The maximum gap near the Fermi level and maximum atomic spin moment below were calculated for 8 point defects in crystals that contain nitrogen with PBE+D3, using VASP 6.6.1. Structures were relaxed beforehand with PBEsol.

| crystal | crystal structure | defect | max. gap near the Fermi level (eV) | max. spin moment of an atom (μB) |
|---|---|---|---|---|
| BN | wurtzite | Hg-doped, cell of 36 atoms | 4.191 | 0.2 |
| Si5GeN8 | Pm | C-doped, cell of 28 atoms | 3.142 | 0.4 |
| Al5GaN6 | P31m | 6.67% Cd | 3.019 | 0.1 |
| Si2GeN4 | P2_1/m | C-doped, cell of 28 atoms | 2.570 | 0.4 |
| Si3N4 | I-43d | C-doped, cell of 28 atoms | 2.439 | 0.3 |
| Si2N2O | Cmc2_1 | N vacancy, cell of 29 atoms | 1.820 | 0.1 |
| Si3Ge3N8 | R3 | N vacancy (next to 3 Ge), cell of 27 atoms | 1.583 | 0.1 |
| Ge3N4 | P31c | C-doped, cell of 28 atoms | 0.995 | 0.4 |

No clear link between maximum gap near the Fermi level and maximum atomic spin moment appears here. Of all entries, Hg-doped BN has the largest maximum gap near the Fermi level (4.191 eV) and C-doped Ge3N4 the smallest (0.995 eV).